**Table of formation energy, density and maximum zone-centre phonon frequency without LO shift for crystals of space group Fddd**

For 8 crystals of space group Fddd, the formation energy, density and maximum zone-centre phonon frequency without LO shift were calculated with r2SCAN using the unnamed plane-wave code. The values are given below.

| crystal | formation energy (eV/atom) | density (g/cm³) | max. phonon at Γ, no LO shift (cm⁻¹) |
|---|---|---|---|
| Ga2Ru | -0.441 | 9.512 | 292.49 |
| LiAuTe | -0.583 | 6.925 | 299.28 |
| LiAuS | -0.841 | 6.854 | 353.61 |
| TaSi2 | -0.426 | 9.019 | 435.65 |
| TiSi2 | -0.529 | 4.123 | 440.14 |
| Al2Ru | -0.773 | 6.244 | 476.35 |
| LiAuO | -0.994 | 9.455 | 519.23 |
| Na2SO4 | -1.974 | 2.699 | 1149.76 |

Where a crystal has a higher maximum zone-centre phonon frequency without LO shift than another, its formation energy is in most cases lower. Exceptions exist, such as TaSi2 compared with LiAuTe. The maximum zone-centre phonon frequency without LO shift of TaSi2 (435.65 cm⁻¹) is higher than that of LiAuTe (299.28 cm⁻¹), but its formation energy (-0.426 eV/atom) is higher than -0.583 eV/atom. This is also observed for TiSi2 and LiAuS. Here, TiSi2 is found to have the higher maximum zone-centre phonon frequency without LO shift of the two (440.14 cm⁻¹, against 353.61 cm⁻¹ for LiAuS), but a formation energy of -0.529 eV/atom, which is higher than the -0.841 eV/atom of LiAuS. The lowest maximum zone-centre phonon frequency without LO shift is obtained for Ga2Ru (292.49 cm⁻¹) and the highest maximum zone-centre phonon frequency without LO shift for Na2SO4 (1149.76 cm⁻¹).